Calculations with PBE in SIESTA provided the substitution energy and maximum gap near the Fermi level of 10 point defects in crystals that contain silicon, which are presented in the following table.

| crystal | crystal structure | defect | substitution energy (eV) | max. gap near the Fermi level (eV) |
|---|---|---|---|---|
| Mg4SiGeO8 | P3m1 | Sn-doped, cell of 28 atoms | 3.779 | 1.36 |
| Si2PbC3 | Imm2 | Ga-doped, cell of 30 atoms | 1.901 | 0.67 |
| Si3Ge | R3m | As-doped, cell of 28 atoms | 0.459 | 0.54 |
| ZrHfSi2O8 | I-4 | N-doped, cell of 24 atoms | 4.591 | 2.62 |
| Si3Ge4 | R3m | In-doped, cell of 42 atoms | 0.937 | 0.26 |
| SiO2 | P4_2/mnm | Ag-doped, cell of 24 atoms | 10.574 | 3.34 |
| VCoSi | half-Heusler | As-doped, cell of 24 atoms | 0.627 | 0.65 |
| Si2GeN4 | Cc | Sb-doped, cell of 28 atoms | 5.536 | 1.06 |
| SiC | P6_3mc | Al-doped, cell of 32 atoms | 1.632 | 2.04 |
| Si3SnC4 | P3m1 | P-doped, cell of 32 atoms | 2.801 | 0.49 |

The substitution energy ranges from 0.459 eV for As-doped Si3Ge to 10.574 eV for Ag-doped SiO2. For most pairs of crystals in the table, the one with the larger maximum gap near the Fermi level also has the higher substitution energy.

An exception is As-doped Si3Ge. Its maximum gap near the Fermi level (0.54 eV) is larger than that of In-doped Si3Ge4 (0.26 eV), yet its substitution energy, 0.459 eV, is lower than the 0.937 eV of In-doped Si3Ge4. The 3 crystals that contain oxygen have a mean substitution energy of 6.315 eV, compared with 1.985 eV for the remaining ones. The defects are neutral, and their energies refer to atoms exchanged with the pure elements.